Density of states near the Fermi level and work function of films with (100) faces

All of the numbers in the following table come from calculations with LDA, run in SIESTA. They give the density of states near the Fermi level and work function of 15 films with (100) faces.

| crystal | crystal structure | film | DOS within 0.2 eV of the Fermi level (states/eV per atom) | work function (eV) |
|---|---|---|---|---|
| RuO2(100) | – | 9 Å, O at the surface | 0.58 | 5.9 |
| IrRuO4(100) | P-42_1m | 8.9 Å | 0.78 | 5.9 |
| Ru2SeO3(100) | – | 9 Å, Se at the surface | 0.65 | 5.3 |
| NiPdSi2(100) | P2_1 | 9.0 Å | 0.38 | 5.0 |
| PdSi(100) | Pnma | 11.1 Å | 0.36 | 5.0 |
| LiFe2AgAs2(100) | – | 8 Å, Ag at the surface | 0.77 | 4.8 |
| TiSiGe(100) | Fdd2 | 4.9 Å | 0.51 | 4.8 |
| Ni2Cu5(100) | C2/m | 8.2 Å | 0.64 | 4.8 |
| Ag3Sn(100) | Pmmn | 9.6 Å | 0.24 | 4.7 |
| NiGe(100) | Pnma | 10.6 Å | 0.43 | 4.7 |
| Al4CuRu(100) | I422 | 12.0 Å | 0.51 | 4.1 |
| BaNiAgP2(100) | I-4m2 | 8.2 Å | 0.56 | 3.7 |
| SrScSi2(100) | – | 9 Å, Sc at the surface | 1.14 | 3.7 |
| Sr2Ca3N10(100) | – | 9 Å, Sr at the surface | 0.57 | 1.9 |
| Ba2Ca3N10(100) | – | 9 Å, Ba at the surface | 0.51 | 0.9 |

Sorting the table by density of states near the Fermi level leaves the values of work function in no recognisable order, so the two appear unrelated in this set. Of all the crystals listed, SrScSi2(100) has the highest density of states near the Fermi level (1.14 states/eV per atom) and Ag3Sn(100) the lowest (0.24 states/eV per atom).